The following table summarises calculated bulk modulus, Poisson's ratio and shear modulus for 7 crystals of two elements, obtained with PET-MAD-S 1.6 in UPET 0.3.1.

```
crystal,structure,bulk modulus (GPa),Poisson's ratio,shear modulus (GPa)
TiO2,P3_221,75.28,0.41,15.12
GeSn,Pmma,48.57,0.28,25.16
AlAs,rock salt,87.00,0.26,50.37
NbS,I4_1md,173.57,0.33,65.98
TiAs,rock salt,110.47,0.23,71.97
AlW7,P2/m,225.87,0.27,121.20
OsO3,ReO3 type,239.29,0.27,129.33
```

Of the crystals listed, OsO3 has the highest bulk modulus (239.29 GPa), while the lowest bulk modulus belongs to GeSn (48.57 GPa). Sorting the crystals by shear modulus reveals a general tendency for the bulk modulus to be higher where the shear modulus is higher. A counterexample is provided by GeSn, whose shear modulus of 25.16 GPa is higher than the 15.12 GPa of TiO2, while its bulk modulus of 48.57 GPa is lower than that of TiO2, which is 75.28 GPa.